This entry collects minimum direct gaps of 16 crystals that contain chlorine. We calculated everything with G0W0@LDA, using ABINIT 10.8.3. Structures come from an earlier relaxation with PBE. The mean atomic mass is not a calculated result. It follows directly from the formula.

<table>
<tr><th>crystal</th><th>structure</th><th>minimum direct gap (eV)</th><th>mean atomic mass (u)</th></tr>
<tr><td>TlCdCl3</td><td>cubic perovskite</td><td>4.513</td><td>85</td></tr>
<tr><td>CsCl</td><td>rock salt</td><td>7.517</td><td>84</td></tr>
<tr><td>CsRbCl2</td><td>P4/mmm</td><td>7.423</td><td>72</td></tr>
<tr><td>Rb3BrCl2</td><td>P-6m2</td><td>6.802</td><td>68</td></tr>
<tr><td>CsGeCl3</td><td>R3m</td><td>3.703</td><td>62</td></tr>
<tr><td>RbCdCl3</td><td>cubic perovskite</td><td>4.449</td><td>61</td></tr>
<tr><td>RbCl</td><td>rock salt</td><td>7.711</td><td>60</td></tr>
<tr><td>KCdCl3</td><td>cubic perovskite</td><td>4.633</td><td>52</td></tr>
<tr><td>Na2LiBr2Cl</td><td>P3m1</td><td>6.595</td><td>41</td></tr>
<tr><td>KCl</td><td>rock salt</td><td>7.995</td><td>37</td></tr>
<tr><td>MgCl2</td><td>rutile</td><td>7.101</td><td>32</td></tr>
<tr><td>NaCl</td><td>rock salt</td><td>7.998</td><td>29</td></tr>
<tr><td>YBe2N2Cl</td><td>P-6m2</td><td>3.390</td><td>28</td></tr>
<tr><td>LiCl</td><td>CsCl type</td><td>7.595</td><td>21</td></tr>
<tr><td>LiCl</td><td>zinc blende</td><td>8.821</td><td>21</td></tr>
<tr><td>Be2AlN2Cl</td><td>P-6m2</td><td>4.142</td><td>18</td></tr>
</table>

Sorting by mean atomic mass leaves the minimum direct gap column without any clear trend. Among the crystals, 3 contain cadmium. Their mean minimum direct gap is 4.532 eV, against 6.676 eV for the remaining ones. Where only one element changes down a group, the minimum direct gap goes down every time: NaCl 7.998 eV, KCl 7.995 eV, RbCl 7.711 eV, CsCl 7.517 eV.